Listed in this table are 18 films with (10-10) faces, together with their density of states near the Fermi level and work function. All values were calculated with PBEsol using CP2K 2026.2. The crystal structures had previously been relaxed with PBE, and these calculations were made on the relaxed structures.

| crystal | crystal structure | film | DOS within 0.2 eV of the Fermi level (states/eV per atom) | work function (eV) |
|---|---|---|---|---|
| Al3Ni2(10-10) | P-3m1 | 7.0 Å | 0.39 | 4.481 |
| CrSb(10-10) | – | 10 Å, Sb at the surface | 0.41 | 4.848 |
| Ti2CN(10-10) | R-3m | 3.5 Å | 0.38 | 3.417 |
| TiPdGe(10-10) | P-62m | 3.8 Å | 1.28 | 4.440 |
| Nb2C(10-10) | CdI2 type | 13.6 Å | 0.66 | 3.229 |
| ZnPtSn2(10-10) | P-3m1 | 15.2 Å | 0.42 | 4.312 |
| NbN(10-10) | NiAs type | 7.8 Å | 0.46 | 3.589 |
| RuRe(10-10) | P-3m1 | 7.1 Å | 0.95 | 4.942 |
| Cr3GeSb2(10-10) | – | 10 Å, Ge at the surface | 0.74 | 4.441 |
| LiAg(10-10) | R-3m | 5.1 Å | 0.36 | 3.651 |
| LaY(10-10) | NiAs type | 6.4 Å | 1.58 | 3.184 |
| Cr3Sb2P(10-10) | – | 10 Å, P at the surface | 0.53 | 4.533 |
| Fe2Ni(10-10) | P-3m1 | 7.0 Å | 0.88 | 4.700 |
| Cr3Sb2As(10-10) | – | 10 Å, As at the surface | 0.48 | 4.753 |
| PtBi2(10-10) | P31m | 17.3 Å | 0.54 | 4.230 |
| Hf3CN2(10-10) | P-3m1 | 8.4 Å | 0.34 | 4.131 |
| CuAuSb2(10-10) | P-3m1 | 11.3 Å | 0.31 | 4.441 |
| Al6CuPt2(10-10) | P-3m1 | 3.6 Å | 0.61 | 4.328 |

The density of states near the Fermi level ranges from 0.31 states/eV per atom for CuAuSb2(10-10) to 1.58 states/eV per atom for LaY(10-10). Within this set of crystals, the work function shows no evident dependence on the density of states near the Fermi level.